# Point defects in crystals that contain bismuth: change in volume per atom and distance to the site's neighbours

Listed here are 20 point defects in crystals that contain bismuth with their change in volume per atom and distance to the site's neighbours. All values were calculated with MACE-MPA-0 in MACE.

```
crystal,crystal structure,defect,change in volume (%),mean distance to neighbours (Å)
Ca3TiBi2C,P-6m2,"S-doped, cell of 28 atoms",-0.38,3.502
Bi,R-3m,6.25% Sn,-0.97,3.061
In3TlBi3Sb,Amm2,8.33% Zn,-1.19,2.959
Bi7Sb,R3m,14.3% Ge,-4.56,2.892
GaBi,zinc blende,"Cd-doped, cell of 32 atoms",0.85,2.888
Bi3SbSe3,P2_1/m,"Ge-doped, cell of 28 atoms",5.62,2.826
GaPt6Bi,P4/mmm,"Ge-doped, cell of 32 atoms",0.45,2.803
AuSnBi,P3m1,"Sb-doped, cell of 27 atoms",-0.27,2.788
GdYPt2Bi2,R3m,"Zr-doped, cell of 24 atoms",-1.02,2.777
Bi2SO2,I4/mmm,"P-doped, cell of 25 atoms",4.93,2.607
Al3BiSbAs,P3m1,"Zn-doped, cell of 24 atoms",0.12,2.593
ScFeBi2O6,R3,"Pb-doped, cell of 30 atoms",-0.17,2.565
LaTi2BiO6,R32,"Cl-doped, cell of 30 atoms",4.22,2.560
Ba2TaBiO6,R-3,"Pb-doped, cell of 40 atoms",0.49,2.453
LiHf2BiO6,R3,"Ni-doped, cell of 40 atoms",0.10,2.269
AlBiO3,R3c,12.5% Hf,-1.46,2.180
BaBiO3,C2/m,16.7% N,-1.79,2.166
K2BiSbO6,R3,"Sn-doped, cell of 40 atoms",0.30,2.116
NaTi2BiO6,R3,"In-doped, cell of 40 atoms",2.07,2.113
Ag2BiO3,Pc,"Pd-doped, cell of 24 atoms",-1.24,2.028
```

Of all entries, S-doped Ca3TiBi2C has the largest distance to the site's neighbours (3.502 Å) and Pd-doped Ag2BiO3 the smallest (2.028 Å). Between change in volume per atom and distance to the site's neighbours, the table shows no evident trend.